### Table of net spin moment per atom, lattice parameter a, elastic constant C11 and maximum zone-centre phonon frequency without LO shift: crystals of the Cu3Au type

The table collects calculated net spin moment per atom, lattice parameter a, elastic constant C11 and maximum zone-centre phonon frequency without LO shift for 9 crystals of the Cu3Au type. The method was PBEsol, and the unnamed program.

```
crystal  net moment per atom (μB)  a (Å)  C11 (GPa)  max. phonon at Γ, no LO shift (cm⁻¹)
Fe3Au                       1.894  3.703     258.99                                271.25
Fe3Ag                       1.884  3.694     214.18                                279.60
LiFe3                       1.423  3.486     174.96                                553.35
FeCu3                       0.652  3.579     184.37                                255.48
Ni3Pd                       0.607  3.587     303.06                                277.27
Ni3Pt                       0.602  3.601     317.92                                264.53
MnAl3                       0.506  3.816     190.23                                383.63
AgRu3                       0.391  3.837     386.58                                224.49
NiPt3                       0.263  3.825     368.83                                213.29
```

The highest elastic constant C11 in the table belongs to AgRu3, at 386.58 GPa, and the lowest to LiFe3, at 174.96 GPa. There is a tendency for maximum zone-centre phonon frequency without LO shift and elastic constant C11 to run in opposite directions: a higher maximum zone-centre phonon frequency without LO shift generally comes with a lower elastic constant C11. Not every pair fits, however. For Ni3Pd and FeCu3 the maximum zone-centre phonon frequency without LO shift is 277.27 cm⁻¹ and 255.48 cm⁻¹, and the elastic constant C11 is 303.06 GPa and 184.37 GPa, so the higher maximum zone-centre phonon frequency without LO shift here goes with the higher elastic constant C11. Although Fe3Ag and Ni3Pd are almost alike in maximum zone-centre phonon frequency without LO shift (279.60 cm⁻¹ against 277.27 cm⁻¹), they are clearly apart in elastic constant C11, with 214.18 GPa and 303.06 GPa.